For 8 crystals that contain sulfur, the density and mean nearest-neighbour distance were calculated with VASP at the PBE+D3(BJ) level and are given in the table. The mean atomic mass given in the table is obtained from the formula, not from the calculations.

\begin{tabular}{lrrr}
\hline
crystal & density (g/cm³) & mean nearest-neighbour distance (Å) & mean atomic mass (u) \\
\hline
Sn4SeS7 (Pm) & 4.7 & 2.595 & 64.9 \\
Sb2TeS2 (R-3m) & 5.5 & 2.772 & 87.0 \\
NbMo3Se4S4 (P3m1) & 6.1 & 2.460 & 68.7 \\
VW3SeS7 (P3m1) & 7.2 & 2.400 & 75.5 \\
ZrWTeS3 (P3m1) & 6.8 & 2.545 & 83.1 \\
Ta2W2Se3S5 (Pm) & 8.2 & 2.455 & 93.9 \\
Cu2Sb2S5 (P-3m1) & 5.2 & 2.546 & 59.0 \\
Ga3In5Te2Se2S4 (P3m1) & 5.1 & 2.584 & 82.8 \\
\hline
\end{tabular}

With 8.2 g/cm³, Ta2W2Se3S5 has the highest density in the table, while Sn4SeS7 has the lowest, 4.7 g/cm³. For most crystals in the table, a larger mean nearest-neighbour distance corresponds to a lower density. One exception is Sb2TeS2. Its mean nearest-neighbour distance is larger than that of Ga3In5Te2Se2S4 (2.772 Å against 2.584 Å), but its density, 5.5 g/cm³, is higher than that of Ga3In5Te2Se2S4, 5.1 g/cm³.